The table lists the density, mean nearest-neighbour distance and formation energy of 8 crystals of space group R3m that contain carbon, which we calculate with PET-OMat-S in UPET.

| crystal | density (g/cm³) | mean nearest-neighbour distance (Å) | formation energy (eV/atom) |
|---|---|---|---|
| Si2Ge2PbC5 | 6.14 | 1.961 | 0.4839 |
| Si3Sn2Pb2C3 | 6.88 | 2.297 | 0.3702 |
| Ta2Si3Ge3C2 | 7.04 | 2.184 | 0.3218 |
| VSi4C5 | 3.46 | 1.900 | -0.1254 |
| Ta2NbMoC4 | 11.22 | 2.218 | -0.4159 |
| TaNbMoC2 | 10.42 | 2.161 | -0.4602 |
| ZrTaNbVC4 | 8.65 | 2.209 | -0.6124 |
| ZrTaCN | 10.53 | 2.241 | -1.1563 |

The formation energy tends to fall as the density rises: where the density is higher, the formation energy is mostly lower. The tendency does not hold for Si3Sn2Pb2C3 and VSi4C5. Although Si3Sn2Pb2C3 has the higher density of the two, 6.88 g/cm³ against 3.46 g/cm³, its formation energy of 0.3702 eV/atom is higher than the -0.1254 eV/atom of VSi4C5. VSi4C5 gives the lowest density we find in this table, 3.46 g/cm³, while Ta2NbMoC4 gives the highest density, 11.22 g/cm³.